# Table of density and volume per atom for crystals of two elements

For 10 crystals of two elements we computed the density and volume per atom at the PBE level in VASP. The results are given in the following table. The mean atomic mass column is derived from the formula alone and is not part of the computed results.

| crystal | structure | density (g/cm³) | mean atomic mass (u) | volume per atom (Å³) |
|---|---|---|---|---|
| RuOs2 | I4_1/amd | 16.69 | 160.51 | 15.97 |
| TiTa4 | Im-3m | 12.16 | 154.33 | 21.08 |
| Cd5O2 | R-3m | 7.09 | 84.86 | 19.87 |
| AgO2 | Pnnm | 5.88 | 46.62 | 13.17 |
| Ti2Ga3 | Pm-3m | 4.65 | 60.98 | 21.79 |
| Ba2C3 | Pm-3m | 4.44 | 62.14 | 23.23 |
| SbBr2 | R-3m | 4.18 | 93.86 | 37.31 |
| Sn3Cl2 | R-3m | 3.85 | 85.41 | 36.89 |
| Si4Ge3 | R3 | 3.62 | 47.18 | 21.67 |
| Ca2C | P222 | 1.60 | 30.72 | 31.94 |

The density and the volume per atom mostly move in opposite directions here. A crystal with a higher density usually has a smaller volume per atom. One exception is TiTa4 compared with AgO2: TiTa4 has the higher density of the two (12.16 g/cm³ against 5.88 g/cm³), yet its volume per atom is larger (21.08 Å³ against 13.17 Å³).

TiTa4 is the denser of the two even though it has the larger volume per atom. The reason is that its atoms are heavier on average, 154.33 u against 46.62 u for AgO2. The volume per atom is largest for SbBr2 (37.31 Å³) and smallest for AgO2 (13.17 Å³).